**Computed elastic constant C44 and shear modulus for crystals of space group R-3 that contain oxygen**

The table below gives elastic constant C44 and shear modulus for 7 crystals of space group R-3 that contain oxygen. All values were obtained from SevenNet-l3i5+D3(BJ) calculations carried out in SevenNet 0.13.0.

```
crystal	C44 (GPa)	shear modulus (GPa)
LaTaPb2O6	42	34.8
Ba2Zr2Ti3O12	56	59.0
ScInO3	69	66.6
Li8GeO6	80	67.2
La2ScAlO6	65	74.8
Li2TaNbO6	91	82.4
LuAl3O6	92	96.8
```

The highest elastic constant C44 in the table belongs to LuAl3O6 (92 GPa), and the lowest to LaTaPb2O6 (42 GPa). A higher elastic constant C44 is mostly accompanied by a higher shear modulus in this set, though not in every case. Compared with La2ScAlO6, ScInO3 has a higher elastic constant C44 (69 GPa versus 65 GPa) but a shear modulus that is lower (66.6 GPa versus 74.8 GPa), contrary to the general tendency. Calculations of this kind do not show whether all of these crystals can be made, and some of them exist only on paper.